## Calculated lattice parameters a of crystals of the Cu3Au type that contain lithium

The table lists the lattice parameters a of 9 crystals of the Cu3Au type that contain lithium, calculated with PBE in VASP. Of the quantities in the table, the mean atomic mass alone is fixed by the formula and is not a calculated result.

\begin{tabular}{lrr}
\hline
crystal & a (Å) & mean atomic mass (u) \\
\hline
LiTa3 & 4.098 & 137 \\
Li3Os & 3.732 & 53 \\
Li3Tm & 4.556 & 47 \\
CsLi3 & 5.117 & 38 \\
SrLi3 & 4.862 & 27 \\
Na3Li & 5.037 & 19 \\
Li3V & 4.095 & 18 \\
Li3Sc & 4.402 & 16 \\
Li3H & 3.856 & 5 \\
\hline
\end{tabular}

With 5.117 Å, CsLi3 has the largest lattice parameter a of all entries, whereas the lattice parameter a of Li3Os, 3.732 Å, is the smallest. Neither a rising nor a falling trend of the lattice parameter a with the mean atomic mass can be identified in these data.